Calculations with PBE in VASP were made for 14 crystals of space group P2, and the effective hole mass, band gap and volume per atom obtained from them are listed below.

```
crystal     hole mass (mₑ)  band gap (eV)  volume per atom (Å³)
TiSiS4                1.00           0.99                31.508
ZrHfGe2Se8            1.57           0.62                30.336
CdHgTeS               0.54           0.43                28.261
ZrHfTi2S8             0.25           0.56                20.937
Ba2ZnHgO4             4.93           1.64                19.070
SiGePbO6              3.17           1.49                18.117
Li2ZnGe2O6            4.01           2.78                14.595
SiSnCO6               2.51           2.50                13.359
LaYTa2O8              2.30           3.95                13.354
CaHfTa2O8             2.42           4.06                12.698
ZrSn3O8               2.90           2.10                12.485
LaTa2AlO8             2.25           3.58                12.412
LuYTaNbO8             1.89           3.57                12.379
MgHfTa2O8             2.27           3.90                11.838
```

The volume per atom and the band gap largely ran against each other: a larger volume per atom usually came with a smaller band gap. An exception was found in LaYTa2O8 and LuYTaNbO8. Although the volume per atom was larger for LaYTa2O8 (13.354 Å³) than for LuYTaNbO8 (12.379 Å³), the band gap of LaYTa2O8 was larger: 3.95 eV against 3.57 eV. Crystals that contain oxygen, of which there were 10, had a mean volume per atom of 14.031 Å³, compared with 27.761 Å³ for all others. Band gaps calculated with PBE are usually smaller than measured ones.